**Density and density of states near the Fermi level of crystals of space group P-6m2**

The rows hold 10 crystals of space group P-6m2. Their density and density of states near the Fermi level are calculated values, obtained with r2SCAN+rVV10 in VASP 6.6.1. The mean atomic masses need no calculation. The formulas fix them.

| crystal | density (g/cm³) | mean atomic mass (u) | DOS within 0.2 eV of the Fermi level (states/eV per atom) |
|---|---|---|---|
| MgSnTeSe | 4.1 | 87.4 | 0.52 |
| TaTeS | 8.2 | 113.5 | 1.01 |
| TaMoSe4 | 7.6 | 98.8 | 0.40 |
| Cr2SbTe | 6.7 | 88.3 | 0.29 |
| CaZnGeAs2 | 4.4 | 65.6 | 0.04 |
| NbTeS | 6.0 | 84.2 | 1.11 |
| TaMoTe4 | 8.2 | 131.2 | 0.48 |
| TiMoTe2S2 | 5.8 | 77.2 | 0.52 |
| VMoP2Cl2 | 4.5 | 46.6 | 0.82 |
| ZrMoTe2S2 | 6.2 | 84.4 | 0.59 |

Sort the rows by density, and the mean atomic mass mostly rises along with it. One exception is TiMoTe2S2. Its density is higher than that of MgSnTeSe, 5.8 g/cm³ against 4.1 g/cm³. Yet its mean atomic mass is lower, 77.2 u against 87.4 u. Why is MgSnTeSe the less dense one? Its atoms occupy more volume, 35.409 Å³ against 22.099 Å³ for TiMoTe2S2. That outweighs their greater mass, since density is mass over volume. Of the crystals, 3 contain tantalum. Their mean density is 8.0 g/cm³, against 5.4 g/cm³ for the others.